We calculated lattice parameter a, density and formation energy for 10 crystals of space group P3m1 that contain phosphorus with SCAN, using VASP 6.6.1. The table gives the results. Mean atomic masses are taken from the formulas, not from the calculations.

```
crystal	a (Å)	mean atomic mass (u)	density (g/cm³)	formation energy (eV/atom)
AlGaInP3	3.96	50.74	3.84	-0.482
Al3AsPN	3.66	33.47	3.18	-0.640
Mg2PCl	3.92	28.76	2.23	-1.259
Al3SbAsP	4.07	51.43	3.56	-0.455
GaInP2	3.99	61.62	4.48	-0.346
Mg2PBr	3.95	39.87	2.91	-1.152
GaAlP2	3.85	39.66	3.24	-0.595
Ca2PI	4.35	59.51	3.01	-1.610
AlGa2As2P	3.95	57.87	4.39	-0.488
Al3BiSbP	4.24	73.78	4.53	-0.199
```

The lattice parameter a ranges from 3.66 Å for Al3AsPN to 4.35 Å for Ca2PI. In most cases, the mean atomic mass increases as the lattice parameter a does. Against this tendency, AlGaInP3 has a larger lattice parameter a than AlGa2As2P (3.96 Å against 3.95 Å) and still a lower mean atomic mass (50.74 u against 57.87 u). These results say nothing about whether each crystal can be made, and some of them exist only as calculated structures.